Using VASP at the PBE level, we calculated the surface energy and maximum atomic spin moment of 9 films with (111) faces. The table summarizes the results.

```
crystal,crystal structure,film,surface energy (J/m²),max. spin moment of an atom (μB)
GaNi3(111),Cu3Au type,6.2 Å,1.59,0.3
NiPt3(111),Cu3Au type,4.5 Å,1.60,0.8
VPt3(111),Cu3Au type,9.0 Å,1.69,1.2
Co(111),fcc,8.1 Å,2.05,1.7
Fe(111),bcc,10.6 Å,2.74,2.8
FeNi3(111),Cu3Au type,8.2 Å,1.99,3.0
FePd3(111),Cu3Au type,11.2 Å,1.42,3.3
MnPt3(111),Cu3Au type,6.8 Å,1.66,4.0
GdTl3(111),Cu3Au type,5.5 Å,0.54,6.7
```

No consistent trend connects the maximum atomic spin moment with the surface energy here. The largest maximum atomic spin moment belongs to GdTl3(111) (6.7 μB), the smallest to GaNi3(111) (0.3 μB).